Transverse speed of sound, lattice parameter a, Young's modulus and elastic constant C44 in a set of crystals with the rock-salt structure

We list 12 crystals with the rock-salt structure in the table below. Each row shows the transverse speed of sound, lattice parameter a, Young's modulus and elastic constant C44 of one crystal. These values were computed with PET-OMAD-S in UPET.

\begin{tabular}{lrrrr}
\hline
crystal & transverse speed of sound (km/s) & a (Å) & Young's modulus (GPa) & C44 (GPa) \\
\hline
AgCl & 1.2 & 5.446 & 22.80 & 4.7 \\
SrTe & 2.0 & 6.607 & 50.55 & 13.6 \\
CdTe & 1.7 & 5.994 & 54.35 & 12.6 \\
SnTe & 1.8 & 6.281 & 55.84 & 9.2 \\
LiCl & 3.3 & 5.064 & 57.05 & 25.0 \\
SnSe & 1.9 & 5.946 & 59.76 & 10.0 \\
SnAs & 2.1 & 5.711 & 77.20 & 20.6 \\
CaS & 3.9 & 5.633 & 98.94 & 32.5 \\
TaP & 2.4 & 5.017 & 172.90 & 32.0 \\
TiP & 4.2 & 4.929 & 192.80 & 49.2 \\
SnC & 3.7 & 4.742 & 265.82 & 126.8 \\
HfB & 3.1 & 4.794 & 268.25 & 76.3 \\
\hline
\end{tabular}

The largest lattice parameter a belongs to SrTe. The smallest lattice parameter a belongs to SnC. Crystals with a larger lattice parameter a mostly have a lower Young's modulus. Compare SnTe with AgCl. The lattice parameter a is larger for SnTe (6.281 Å against 5.446 Å). The Young's modulus is higher for SnTe (55.84 GPa against 22.80 GPa). This runs against the tendency. The mean lattice parameter a is 6.294 Å for the 3 crystals that contain tellurium. It is 5.254 Å for all other crystals.